Calculated shear modulus and maximum zone-centre phonon frequency without LO shift of crystals of space group C2/m that contain oxygen

We compute the shear modulus and maximum zone-centre phonon frequency without LO shift of 13 crystals of space group C2/m that contain oxygen with PBEsol, using Quantum ESPRESSO, and collect the results in the table below. The mean atomic mass column reflects the composition only and is not a result of the calculations.

```
crystal    mean atomic mass (u)  shear modulus (GPa)  max. phonon at Γ, no LO shift (cm⁻¹)
KY2AgO4                    48.6                29.78                                   493
LiCo2AgO4                  37.1                29.26                                   562
In2Si2O7                   36.2                62.96                                  1126
SrCa3O4                    34.0                72.27                                   465
Y2Si2O7                    31.5                59.26                                  1063
Na2GaCoO4                  29.8                87.24                                   569
ZnSiO3                     28.3                63.65                                   908
Li2ZnGeO4                  27.0                60.35                                   600
TiO2                       26.6                64.17                                   838
Mg3ZnO4                    25.3               106.84                                   548
Li2MgGeO4                  21.9                71.46                                   612
Al2O3                      20.4               101.86                                   821
NaLiAl2O4                  18.5               101.41                                   689
```

We find no clear trend linking the maximum zone-centre phonon frequency without LO shift to the mean atomic mass across these crystals. In2Si2O7 has the highest maximum zone-centre phonon frequency without LO shift in the table (1126 cm⁻¹), and SrCa3O4 has the lowest maximum zone-centre phonon frequency without LO shift (465 cm⁻¹).